**How crystals that contain bromine compare in formation energy and electronic permittivity**

Here are 6 crystals that contain bromine, each with its formation energy and electronic permittivity. The numbers come from calculations with LDA, run in the unnamed code.

```
crystal      structure  formation energy (eV/atom)  electronic relative permittivity
Rb2TeBr5Cl        I4mm                      -1.364                               4.7
Rb2TeBrCl5        I4mm                      -1.461                               4.0
Rb2TeBr3Cl3       Fmm2                      -1.411                               4.3
NaYAsBr            R3m                      -1.426                               6.8
Rb2TeBr6         Fm-3m                      -1.343                               4.8
La2I3Br3          Amm2                      -2.136                               5.6
```

Rb2TeBr6 has the highest formation energy in the table. The lowest belongs to La2I3Br3. Sorting the crystals by formation energy does not sort them by electronic permittivity in any recognisable way. Take Rb2TeBr3Cl3 and NaYAsBr. Their formation energy is almost equal, at -1.411 eV/atom and -1.426 eV/atom. Yet the electronic permittivity is 4.3 for one and 6.8 for the other.